We calculated the maximum shift of a host atom and outward shift of the neighbours of 10 point defects in crystals that contain gallium. The method was SevenNet-l3i5+D3(BJ). The calculations ran in SevenNet 0.13.0.

| crystal | crystal structure | defect | max. shift of a host atom (Å) | mean outward shift of neighbours (Å) |
|---|---|---|---|---|
| GaP | zinc blende | P vacancy, cell of 31 atoms | 0.21 | -0.2 |
| Al7GaAs4P4 | Pmm2 | P vacancy (next to 3 Al and 1 Ga), cell of 31 atoms | 0.47 | -0.4 |
| YGaSe3 | P3m1 | Se vacancy (next to 3 Ga), cell of 34 atoms | 0.95 | -0.1 |
| Al5GaN6 | P3m1 | N vacancy (site 2 of 6), cell of 47 atoms | 0.10 | -0.1 |
| GaInS2 | P-6m2 | In vacancy, cell of 31 atoms | 1.35 | -0.8 |
| GaInCu2O4 | Pmma | In vacancy, cell of 31 atoms | 0.09 | 0.0 |
| AlGa2P3 | P3m1 | Al vacancy (site 2 of 2), cell of 47 atoms | 0.31 | -0.3 |
| Ga3SbAs2 | Imm2 | As-on-Sb antisite, cell of 30 atoms | 0.13 | -0.1 |
| GaAlP2 | P-4m2 | Ga vacancy, cell of 31 atoms | 0.25 | -0.2 |
| AlGaCu2O4 | P-3m1 | Al vacancy, cell of 31 atoms | 0.13 | 0.1 |

The maximum shift of a host atom ranges from 0.09 Å for the In vacancy in GaInCu2O4 to 1.35 Å for the In vacancy in GaInS2. Crystals with a larger outward shift of the neighbours mostly have a smaller maximum shift of a host atom. Compare the Se vacancy in YGaSe3 with the P vacancy in GaP. The Se vacancy in YGaSe3 has an outward shift of the neighbours of -0.1 Å, the P vacancy in GaP one of -0.2 Å. Still, the Se vacancy in YGaSe3 has a larger maximum shift of a host atom, with 0.95 Å against 0.21 Å.